The density and mean nearest-neighbour distance shown here were calculated for 12 crystals of space group C2/m that contain oxygen with UPET at the PET-OMat-S level.

```json
[
  {"crystal": "Ca2ZrPtO6", "density (g/cm³)": 6.20, "mean nearest-neighbour distance (Å)": 2.12},
  {"crystal": "TiSi3O8", "density (g/cm³)": 4.15, "mean nearest-neighbour distance (Å)": 1.80},
  {"crystal": "HfSi3O8", "density (g/cm³)": 5.94, "mean nearest-neighbour distance (Å)": 1.82},
  {"crystal": "Na2CO3", "density (g/cm³)": 2.44, "mean nearest-neighbour distance (Å)": 1.69},
  {"crystal": "Pb6Te5O", "density (g/cm³)": 7.80, "mean nearest-neighbour distance (Å)": 2.93},
  {"crystal": "ZrO2", "density (g/cm³)": 4.52, "mean nearest-neighbour distance (Å)": 2.02},
  {"crystal": "TaInN2O", "density (g/cm³)": 9.03, "mean nearest-neighbour distance (Å)": 2.07},
  {"crystal": "Y2Si2O7", "density (g/cm³)": 3.92, "mean nearest-neighbour distance (Å)": 1.76},
  {"crystal": "Sr2ZrRuO6", "density (g/cm³)": 5.79, "mean nearest-neighbour distance (Å)": 2.13},
  {"crystal": "TiO2", "density (g/cm³)": 3.62, "mean nearest-neighbour distance (Å)": 1.87},
  {"crystal": "TaPb2BiO6", "density (g/cm³)": 9.69, "mean nearest-neighbour distance (Å)": 2.15},
  {"crystal": "HfO2", "density (g/cm³)": 7.95, "mean nearest-neighbour distance (Å)": 2.00}
]
```

A higher density tends to come with a larger mean nearest-neighbour distance. HfO2 and Sr2ZrRuO6 go against this. HfO2 has the higher density (7.95 g/cm³ against 5.79 g/cm³), yet its mean nearest-neighbour distance, 2.00 Å, is smaller than that of Sr2ZrRuO6, 2.13 Å. No crystal in the table exceeds the mean nearest-neighbour distance of Pb6Te5O, 2.93 Å, and none falls below that of Na2CO3, 1.69 Å.